For 11 crystals of space group P6_3mc that contain carbon we compute the lattice parameter c and electron mean free path at 300 K with PBEsol, using the unnamed code, and collect the results in the table below. Whether every crystal considered here can be made lies beyond what such calculations show. A few exist only on paper.

```
crystal  c (Å)  electron mean free path at 300 K (nm)
NbSiC2   10.97                                   3.22
TaSiC2   10.97                                   4.82
TiMoSiC  12.28                                   6.02
TiRuWC   13.34                                   2.81
TiAlMoC  13.50                                   6.88
TiAlWC   13.55                                   7.49
TaAlMoC  13.56                                   7.70
NbAlWC   13.65                                   7.90
TiTaAlC  13.76                                  13.52
ZrAlWC   13.98                                   5.60
ZrTaAlC  14.22                                  12.01
```

A larger lattice parameter c tends to go with a longer electron mean free path at 300 K in this table. ZrAlWC and TiAlWC depart from the trend. With a lattice parameter c of 13.98 Å, ZrAlWC exceeds TiAlWC (13.55 Å), yet the electron mean free path at 300 K of ZrAlWC, 5.60 nm, is shorter than that of TiAlWC, 7.49 nm.

TiRuWC and TaSiC2 form a further exception. TiRuWC has the larger lattice parameter c (13.34 Å against 10.97 Å), but its electron mean free path at 300 K of 2.81 nm is shorter than the 4.82 nm of TaSiC2. The lattice parameter c hardly separates NbAlWC from TiTaAlC (13.65 Å against 13.76 Å), but the electron mean free path at 300 K does: 7.90 nm for NbAlWC, 13.52 nm for TiTaAlC. A mean electron mean free path at 300 K of 8.73 nm characterizes the 7 crystals that contain aluminium, compared with 4.22 nm for the others. The electron mean free path at 300 K spans a range from 2.81 nm for TiRuWC to 13.52 nm for TiTaAlC.